The 8 tungsten-doped crystals considered here were each calculated with r2SCAN, using VASP, and their distance to the site's neighbours and maximum gap near the Fermi level are collected in the table.

```
crystal     crystal structure                     defect  mean distance to neighbours (Å)  max. gap near the Fermi level (eV)
Ta2O5                    Pbam  W-doped, cell of 28 atoms                           1.8850                                 3.2
TaNbO5                   Immm  W-doped, cell of 28 atoms                           1.9464                                 2.2
BaNaHfNbO6              F-43m  W-doped, cell of 40 atoms                           1.9511                                 2.7
LiNbCl6                   R-3  W-doped, cell of 32 atoms                           2.3327                                 1.9
NbInO4                   P2/c  W-doped, cell of 24 atoms                           1.9839                                 3.2
CdS               zinc blende  W-doped, cell of 32 atoms                           2.3303                                 1.7
LiNbO2               P6_3/mmc  W-doped, cell of 32 atoms                           2.1219                                 1.7
CdSiP2                  I-42d  W-doped, cell of 32 atoms                           2.3638                                 0.6
```

The 5 crystals that contain oxygen have a mean maximum gap near the Fermi level of 2.6 eV, compared with 1.4 eV for the remaining ones. An inverse relation between maximum gap near the Fermi level and distance to the site's neighbours is apparent. Crystals whose maximum gap near the Fermi level is larger generally have a smaller distance to the site's neighbours, though not in every case. One departure from the trend concerns W-doped NbInO4 and W-doped TaNbO5. With 3.2 eV against 2.2 eV, W-doped NbInO4 has the larger maximum gap near the Fermi level, but its distance to the site's neighbours (1.9839 Å) is larger than that of W-doped TaNbO5 (1.9464 Å).